Computed minimum optical phonon frequency, band gap, maximum zone-centre phonon frequency without LO shift and mean nearest-neighbour distance of selected crystals that contain oxygen

The table below lists the minimum optical phonon frequency, band gap, maximum zone-centre phonon frequency without LO shift and mean nearest-neighbour distance of 13 crystals that contain oxygen, calculated with WC in SIESTA.

| crystal | structure | min. optical phonon at Γ (cm⁻¹) | band gap (eV) | max. phonon at Γ, no LO shift (cm⁻¹) | mean nearest-neighbour distance (Å) |
|---|---|---|---|---|---|
| ReO3 | ReO3 type | 367.99 | 0.000 | 738 | 1.881 |
| PtSO | P4/nmm | -345.22 | 0.000 | 424 | 2.279 |
| Ag2O | Pn-3m | 34.51 | 0.000 | 568 | 2.049 |
| RuO2 | rutile | 172.84 | 0.000 | 725 | 1.940 |
| Pb2SO | Pmma | -130.91 | 0.000 | 299 | 2.695 |
| Mg2ZrSnO6 | P4/mmm | -257.51 | 0.700 | 862 | 2.177 |
| HfGeO4 | Cmmm | 114.27 | 1.317 | 794 | 1.954 |
| CaZn3O4 | Amm2 | 45.06 | 1.321 | 599 | 1.977 |
| Ca2TiPbO6 | Fm-3m | -245.58 | 1.850 | 845 | 2.123 |
| LaAlO3 | cubic perovskite | 157.35 | 3.425 | 690 | 2.048 |
| Ba2YTaO6 | C2/m | 29.35 | 3.458 | 810 | 2.173 |
| ScAlO3 | R-3c | -196.45 | 3.975 | 753 | 1.915 |
| Hf2SiGeO8 | I-4 | 137.14 | 4.293 | 838 | 1.798 |

Among these crystals, Pb2SO has the largest mean nearest-neighbour distance, at 2.695 Å, and Hf2SiGeO8 the smallest, at 1.798 Å. Taken as a whole, the table shows a tendency for the minimum optical phonon frequency to be lower in crystals whose mean nearest-neighbour distance is larger. For LaAlO3 (mean nearest-neighbour distance 2.048 Å, minimum optical phonon frequency 157.35 cm⁻¹) and ScAlO3 (mean nearest-neighbour distance 1.915 Å, minimum optical phonon frequency -196.45 cm⁻¹), the tendency fails: the larger mean nearest-neighbour distance belongs to LaAlO3, yet its minimum optical phonon frequency is higher. Negative entries in the phonon table are used to denote imaginary frequencies. Where such a frequency appears, the structure is not stable as given.